The table gives calculated density of states near the Fermi level, density, band gap and mean nearest-neighbour distance for 7 crystals that contain oxygen. The calculations were done in the unnamed plane-wave code at the revPBE level.

```
crystal                    DOS within 0.2 eV of the Fermi level (states/eV per atom)  density (g/cm³)  band gap (eV)  mean nearest-neighbour distance (Å)
WO2 (rutile)                                                                     0.3             10.5           0.00                               1.9909
MoO2 (rutile)                                                                    0.3              6.0           0.00                               2.0237
NbO2 (rutile)                                                                    0.5              5.7           0.00                               2.0407
TiGaO3 (cubic perovskite)                                                        0.4              4.7           0.00                               2.1091
TiInO3 (cubic perovskite)                                                        0.3              5.7           0.00                               2.1332
LaTiO3 (cubic perovskite)                                                        0.4              6.2           0.00                               2.1536
Ba2PbBiO6 (C2/m)                                                                 0.1              7.6           0.00                               2.3217
```

Looking at the mean nearest-neighbour distance, the two ends are Ba2PbBiO6 (2.3217 Å) and WO2 (1.9909 Å). Comparing the density of states near the Fermi level with the mean nearest-neighbour distance does not show a clear pattern for these crystals.